We report the formation energy and band gap of 11 crystals of four elements, calculated at the PBE level with VASP 6.6.1. The mean atomic mass is not a calculated result but follows directly from the formula.

| crystal | mean atomic mass (u) | formation energy (eV/atom) | band gap (eV) |
|---|---|---|---|
| MoGeSnC (P3m1) | 74.83 | 0.76 | 0.0 |
| Al3InAs2P2 (Pmm2) | 50.94 | -0.46 | 1.2 |
| AlGa3In3P7 (R3m) | 56.96 | -0.34 | 0.7 |
| Sr2ZrHfS6 (P-3m1) | 63.73 | -1.66 | 0.0 |
| AlGa4AsN6 (P3m1) | 38.74 | -0.33 | 0.2 |
| MgCr4CuSe8 (F-43m) | 66.26 | -0.59 | 0.0 |
| YScSi2O7 (C2) | 27.46 | -3.21 | 4.6 |
| Li2TaOF5 (P3_1) | 33.98 | -3.07 | 4.7 |
| Sr2TiBiO6 (P4/mmm) | 52.81 | -2.37 | 0.0 |
| Zn2GeSbP (P4mm) | 71.22 | 0.19 | 0.0 |
| Ca2SeSO6 (Pmn2_1) | 28.72 | -2.00 | 4.2 |

The band gap and the mean atomic mass broadly move in opposite directions: where the band gap is larger, the mean atomic mass is mostly lower. The trend does not hold for Al3InAs2P2 and AlGa4AsN6. Although Al3InAs2P2 has the larger band gap (1.2 eV versus 0.2 eV), its mean atomic mass of 50.94 u is higher than the 38.74 u of AlGa4AsN6.

Band gaps calculated with PBE are usually smaller than measured ones. Calculations of this kind do not show whether all of these crystals can be made, and some of them exist only on paper.